**Computed mean nearest-neighbour distance and surface energy for a set of films that contain platinum**

We begin with a table of 12 films that contain platinum and their mean nearest-neighbour distance and surface energy. The values come from calculations with EAM, carried out in LAMMPS 22 Jul 2025.

| crystal | crystal structure | film | mean nearest-neighbour distance (Å) | surface energy (J/m²) |
|---|---|---|---|---|
| FeNi2Pt(110) | Pmmm | 6.3 Å | 2.476 | 2.192 |
| PdPt(11-20) | R-3m | 9.8 Å | 2.654 | 2.207 |
| AuPt(110) | P4/mmm | 11.9 Å | 2.788 | 0.845 |
| AgPt(11-20) | WC type | 5.6 Å | 2.625 | 1.825 |
| Cu3AgPt(11-20) | R3m | 5.5 Å | 2.532 | 1.753 |
| Ta8Pt(100) | I4/mmm | 9.6 Å | 2.794 | 2.478 |
| AgAu2Pt3(100) | C2 | 7.0 Å | 2.700 | 1.385 |
| PdPt3Mo2(110) | Pmm2 | 6.7 Å | 2.690 | 1.927 |
| NiPt(110) | P4/mmm | 13.3 Å | 2.572 | 2.484 |
| Fe3Pd2Pt(110) | P4/mmm | 5.8 Å | 2.581 | 2.017 |
| CoNiPdPt(110) | P4mm | 3.8 Å | 2.537 | 2.185 |
| Zr2CuPt(110) | P4/mmm | 9.4 Å | 2.800 | 1.832 |

Among the crystals in the table, NiPt(110) has the highest surface energy (2.484 J/m²), and AuPt(110) has the lowest surface energy (0.845 J/m²). If we compare the surface energy with the mean nearest-neighbour distance, no clear pattern appears in this set of crystals. The mean surface energy is 2.287 J/m² for the 3 crystals that contain nickel, and 1.808 J/m² for those that do not.